Density, net spin moment per atom and volume per atom of crystals of space group Amm2

This table covers 10 crystals of space group Amm2. Their density, net spin moment per atom and volume per atom were calculated in VASP 6.6.1 at the PBE level. No calculation is needed for the mean atomic mass, which the formula fixes.

| crystal | density (g/cm³) | net moment per atom (μB) | mean atomic mass (u) | volume per atom (Å³) |
|---|---|---|---|---|
| IrWO5 | 8.07 | 0.000 | 65.2 | 13.410 |
| Hf3VO8 | 9.09 | 0.083 | 59.5 | 10.874 |
| Zr2VPd3Si3 | 7.42 | 0.102 | 70.8 | 15.847 |
| Al5CoNiPt2Ru | 9.24 | 0.118 | 74.4 | 13.360 |
| WMoO5 | 6.35 | 0.140 | 51.4 | 13.431 |
| V2AsPO8 | 4.02 | 0.333 | 28.0 | 11.569 |
| Cd3CoSe4 | 5.36 | 0.375 | 89.0 | 27.590 |
| Mn2AsPO8 | 4.08 | 0.667 | 28.6 | 11.662 |
| MnFePdPt5 | 16.52 | 1.086 | 149.1 | 14.989 |
| Mn3Fe2RuAs3 | 8.14 | 1.412 | 66.9 | 13.654 |

- Broadly, a higher mean atomic mass goes with a larger volume per atom in this set.
- Compare Hf3VO8 and Mn2AsPO8: Hf3VO8 has the higher mean atomic mass, 59.5 u against 28.6 u, yet its volume per atom of 10.874 Å³ is smaller than the 11.662 Å³ found for Mn2AsPO8.
- Likewise, the volume per atom of Al5CoNiPt2Ru is smaller than that of WMoO5 (13.360 Å³ against 13.431 Å³), even though Al5CoNiPt2Ru has the higher mean atomic mass, 74.4 u compared with 51.4 u.
- In this set, the volume per atom is largest for Cd3CoSe4 (27.590 Å³) and smallest for Hf3VO8 (10.874 Å³).